### Computed outward shift of the neighbours, defect formation energy, gap between filled and empty levels and maximum shift of a host atom across point defects in crystals that contain selenium

Calculated values of outward shift of the neighbours, defect formation energy, gap between filled and empty levels and maximum shift of a host atom are given for 6 point defects in crystals that contain selenium. The calculations used PBEsol in the unnamed code.

\begin{tabular}{lrrrrrr}
\hline
crystal & crystal structure & defect & mean outward shift of neighbours (Å) & defect formation energy (eV) & gap between filled and empty levels (eV) & max. shift of a host atom (Å) \\
\hline
ZnCdTeSe & Cm & Zn-on-Cd antisite (site 2 of 3), cell of 24 atoms & -0.13 & 0.0 & 0.13 & 0.2 \\
Zn5CdTeSe5 & Cm & Zn vacancy (site 3 of 5), cell of 35 atoms & -0.12 & 3.0 & 0.00 & 0.3 \\
SnPb4Se5 & R-3m & Sn-on-Pb antisite (site 1 of 2), cell of 30 atoms & -0.05 & 0.2 & 0.08 & 0.1 \\
ScZrAgSe4 & Imma & Zr vacancy, cell of 27 atoms & -0.02 & 6.6 & 0.00 & 0.3 \\
CdCu2SnSe4 & I-42m & Cd-on-Sn antisite, cell of 32 atoms & 0.01 & 0.4 & 0.00 & 0.1 \\
Cd6TeSe5 & P3m1 & Te-on-Se antisite (site 5 of 5), cell of 36 atoms & 0.14 & 0.4 & 0.06 & 0.1 \\
\hline
\end{tabular}

As a tendency, a higher defect formation energy goes with a smaller gap between filled and empty levels.

Defect energies are for neutral defects, with atoms exchanged with the pure elements.